We look at 11 crystals with the half-Heusler structure. The table gives their Young's modulus and mean nearest-neighbour distance. The values were calculated in UPET 0.3.1 with PET-OMAD-S.

```
crystal  Young's modulus (GPa)  mean nearest-neighbour distance (Å)
LiMgN                   193.50                                 2.15
CaAuSb                   81.14                                 2.90
CaAuBi                   72.41                                 2.96
RuMoSi                  203.30                                 2.49
LiAlSn                   69.99                                 2.76
NbFeAs                  210.10                                 2.45
LiZnAs                  100.31                                 2.55
TiIrSb                  124.60                                 2.65
CaAuAs                   43.88                                 2.81
NbRuSb                  163.50                                 2.65
VFeSb                   120.24                                 2.48
```

NbFeAs has the highest Young's modulus in the table, 210.10 GPa. The lowest Young's modulus belongs to CaAuAs, with 43.88 GPa. The mean nearest-neighbour distance and the Young's modulus mostly move in opposite ways. A crystal with a larger mean nearest-neighbour distance usually has a lower Young's modulus.

Not every pair follows the trend. Take CaAuSb and LiAlSn, with a mean nearest-neighbour distance of 2.90 Å and 2.76 Å. The Young's modulus values are 81.14 GPa and 69.99 GPa. So the Young's modulus of CaAuSb is higher, against the trend. The mean nearest-neighbour distance of RuMoSi is 2.49 Å, close to the 2.48 Å of VFeSb. The Young's modulus, however, is 203.30 GPa for RuMoSi and 120.24 GPa for VFeSb. The series CaAuAs 43.88 GPa, CaAuSb 81.14 GPa, CaAuBi 72.41 GPa changes one element down a group. The Young's modulus changes direction along the way.